Table of volume per atom, formation energy and maximum zone-centre phonon frequency without LO shift for crystals of four elements

For 9 crystals of four elements we calculated the volume per atom, formation energy and maximum zone-centre phonon frequency without LO shift with PET-OMAD-S, using UPET, and the results are collected in the following table. The mean atomic mass in the table is not a result of the calculations. It follows directly from the formula.

```
crystal,mean atomic mass (u),volume per atom (Å³),formation energy (eV/atom),"max. phonon at Γ, no LO shift (cm⁻¹)"
Zr2HfCN2 (I4/mmm),67,11.95,-1.686,584
Hf2TiMoN4 (P4mm),70,10.62,-1.515,629
Y6SiPbC2 (P4/mmm),79,22.17,-0.595,509
Ti2NbVSi8 (Amm2),39,13.81,-0.568,472
YGaSbP (Pmm2),78,28.86,-0.402,301
GaInTeSe (Fmmm),98,26.73,-0.358,245
Sn3TeSe3S2 (R3),87,25.93,-0.322,285
TaW2Si3Ge3 (Cm),95,14.46,-0.267,375
MgGeAsP (R3m),51,23.57,-0.084,337
```

MgGeAsP has the highest formation energy here, -0.084 eV/atom, while Zr2HfCN2 has the lowest formation energy, -1.686 eV/atom. As a rule of thumb for this table, the maximum zone-centre phonon frequency without LO shift is lower in crystals whose formation energy is higher. MgGeAsP and GaInTeSe go against this. Although MgGeAsP has the higher formation energy of the two, -0.084 eV/atom against -0.358 eV/atom, its maximum zone-centre phonon frequency without LO shift is higher, 337 cm⁻¹ against 245 cm⁻¹.